In the table, 10 crystals of space group P-62m that contain germanium are listed together with their lattice parameter a and density of states near the Fermi level, obtained from PBEsol calculations performed in GPAW.

```
crystal	a (Å)	DOS within 0.2 eV of the Fermi level (states/eV per atom)
CoMoGe	6.01	1.046
Ti3Ir3Si2Ge	6.27	0.674
CoSiGe	6.33	0.708
Ni6SiGe2	6.41	0.320
Ti3Pd3Si2Ge	6.42	0.529
HfFeGe	6.45	0.571
Pd6SiGe2	6.59	0.228
Pt6SiGe2	6.61	0.217
Pt2Ge	6.78	0.224
ZrTiGe	7.05	0.629
```

Of the crystals listed, ZrTiGe has the largest lattice parameter a, 7.05 Å, and CoMoGe has the smallest lattice parameter a, 6.01 Å. In general, the lattice parameter a is smaller where the density of states near the Fermi level is higher. Compare ZrTiGe and Ni6SiGe2: the density of states near the Fermi level is higher for ZrTiGe (0.629 states/eV per atom against 0.320 states/eV per atom), whereas the lattice parameter a of ZrTiGe is larger (7.05 Å against 6.41 Å). This does not follow the tendency. Descending the group for the exchanged element (Ni6SiGe2 6.41 Å, Pd6SiGe2 6.59 Å, Pt6SiGe2 6.61 Å), each step raises the lattice parameter a.